# Computed band gap, volume per atom and density of selected crystals that contain beryllium

The calculations used r2SCAN as implemented in VASP. They were carried out for 13 crystals that contain beryllium. The table gives the resulting band gap, volume per atom and density.

```
crystal,band gap (eV),volume per atom (Å³),density (g/cm³)
Mn2BeSeS2 (P3m1),0.455,20.577,3.5
BeIn2P2S (P-6m2),0.466,22.752,4.0
BeSn2Pb2Te5 (P4mm),0.000,30.314,7.1
Be3AlBi2P (P-6m2),0.000,20.025,6.0
ZnBeGeSnP4 (Ama2),0.229,19.957,4.1
BePd (CsCl type),0.000,11.151,8.6
BePbSeS (Pmm2),0.000,24.431,5.6
BeAg2GeS4 (I-42m),1.123,19.726,4.5
Na2BeSnSe4 (I-42m),0.823,26.355,3.9
ZnBe3Se4 (P-43m),3.169,18.565,4.6
BeO (zinc blende),7.774,6.866,3.0
Be2PbS3 (P-3m1),0.000,16.433,5.4
Be7HgTe8 (Pm),1.389,24.168,5.5
```

Crystals with a larger band gap mostly have a lower density. An exception appears with ZnBe3Se4 and Mn2BeSeS2. With 3.169 eV, ZnBe3Se4 has the larger band gap, while Mn2BeSeS2 has 0.455 eV. The density of ZnBe3Se4, 4.6 g/cm³, is higher than the 3.5 g/cm³ of Mn2BeSeS2.